I calculated the minimum direct gap and mean nearest-neighbour distance of 14 crystals of space group Cm with PBEsol, using GPAW, and put the results in the table below.

```
crystal        minimum direct gap (eV)  mean nearest-neighbour distance (Å)
Y2HfGeO7                         4.394                                 1.92
Y2HfTiO7                         4.354                                 1.94
GeB12C2                          2.246                                 1.65
MgCdS2                           2.005                                 2.46
MgZnGe2O6                        1.815                                 1.82
ZnBeTeS                          1.786                                 2.25
MgSiO3                           1.682                                 1.75
Al2GaInP4                        1.669                                 2.38
Al3In3As2P4                      1.335                                 2.43
Sc2Cd3SnO8                       1.243                                 2.07
ZnCd3Te4                         0.743                                 2.72
InSbTe3                          0.631                                 2.79
AlIn3As2P2                       0.532                                 2.49
Ge3Sn3Te3SeS2                    0.194                                 2.80
```

Of all the entries, Y2HfGeO7 comes out with the largest minimum direct gap (4.394 eV), while the smallest minimum direct gap belongs to Ge3Sn3Te3SeS2 (0.194 eV). Crystals with a larger minimum direct gap mostly have a smaller mean nearest-neighbour distance, though not in every case. I'd point to MgCdS2 and Sc2Cd3SnO8 as one exception. The minimum direct gap is 2.005 eV for MgCdS2 and 1.243 eV for Sc2Cd3SnO8, while the mean nearest-neighbour distance is 2.46 Å for MgCdS2 and 2.07 Å for Sc2Cd3SnO8, so the mean nearest-neighbour distance of MgCdS2 is larger despite its larger minimum direct gap. Likewise, Y2HfTiO7 has a larger minimum direct gap than MgSiO3 (4.354 eV compared with 1.682 eV), and still its mean nearest-neighbour distance is larger, at 1.94 Å compared with 1.75 Å. The mean minimum direct gap is 2.698 eV among the 5 crystals that contain oxygen, against 1.238 eV among those that don't. MgSiO3 and Al2GaInP4 have nearly the same minimum direct gap (1.682 eV and 1.669 eV), but their mean nearest-neighbour distance differs clearly: 1.75 Å against 2.38 Å.